Crystals that contain tungsten: density and volume per atom

In this section we look at 10 crystals that contain tungsten, whose density and volume per atom were calculated with WC in GPAW 26.7.0 and are given in the table below. The mean atomic mass in the table is not a result of the calculations but follows directly from the formula.

```
crystal    structure  density (g/cm³)  mean atomic mass (u)  volume per atom (Å³)
TaWMo2As4      P-6m2             8.75                107.05                  20.3
AlWC2           P3m1             7.78                 58.71                  12.5
WO3           P4/nmm             6.91                 57.96                  13.9
TaVW2           Pmmm            15.99                149.89                  15.6
Ta4W5          P-3m1            18.37                182.56                  16.5
WMoC            P3m1            13.08                 97.27                  12.3
TiRu2W        P4/mmm            12.51                108.46                  14.4
WMo             Cmmm            14.89                139.90                  15.6
WO3        ReO3 type             7.00                 57.96                  13.7
Ru3W        P6_3/mmc            14.50                121.76                  13.9
```

- Of the crystals in the table, TaWMo2As4 has the largest volume per atom, 20.3 Å³, and WMoC the smallest, 12.3 Å³.
- On the whole, crystals with a larger volume per atom also tend to have a higher mean atomic mass, although the trend is not without exceptions.
- Looking closely, TaWMo2As4 and TaVW2 do not fit the pattern. The volume per atom is 20.3 Å³ for TaWMo2As4 and 15.6 Å³ for TaVW2, while the mean atomic mass is 107.05 u for TaWMo2As4 and 149.89 u for TaVW2, so the mean atomic mass of TaWMo2As4 is lower.
- We see the same kind of departure in WO3 (P4/nmm) and WMoC. Of the two, WO3 (P4/nmm) has the larger volume per atom, with 13.9 Å³ against 12.3 Å³ for WMoC, and yet the mean atomic mass of WO3 (P4/nmm), 57.96 u, is lower than that of WMoC, 97.27 u.
- Averaging over the 3 crystals that contain tantalum, we obtain a volume per atom of 17.5 Å³, whereas the rest of the table gives 13.8 Å³.